**Table of minimum direct gaps for crystals that contain magnesium**

Calculations with HSEsol in the unnamed code gave the minimum direct gaps listed here for 12 crystals that contain magnesium. The structures had been relaxed beforehand with r2SCAN. The mean atomic mass followed directly from the chemical formula.

| crystal | structure | minimum direct gap (eV) | mean atomic mass (u) |
|---|---|---|---|
| MgSiO3 | P2_1/c | 6.613 | 20.1 |
| MgTiO3 | R-3 | 5.295 | 24.0 |
| MgHfAl2O6 | P4/mmm | 4.564 | 35.3 |
| Ca2MgS3 | Cc | 4.432 | 33.4 |
| MgZnO2 | C2/m | 4.239 | 30.4 |
| Ca2MgSe3 | Cc | 3.774 | 56.9 |
| Ca2MgTe3 | Cc | 3.485 | 81.2 |
| Mg3Zn2CdO6 | P31m | 2.882 | 34.3 |
| Mg2Zn2CdSe5 | Imm2 | 2.323 | 68.7 |
| MgCdO2 | P3m1 | 2.154 | 42.2 |
| Mg2ZrHfO6 | Fm-3m | 2.059 | 41.4 |
| Mg3Sb2 | P-3m1 | 1.723 | 63.3 |

For minimum direct gap, the extremes were MgSiO3 at 6.613 eV and Mg3Sb2 at 1.723 eV. Where the minimum direct gap was larger, the mean atomic mass was usually lower. A counterexample was Ca2MgTe3 compared with Mg2ZrHfO6. Its minimum direct gap of 3.485 eV exceeded the 2.059 eV of Mg2ZrHfO6, but its mean atomic mass of 81.2 u was higher than the 41.4 u of Mg2ZrHfO6. These results did not establish that all the crystals can be made, and some of them exist only on paper.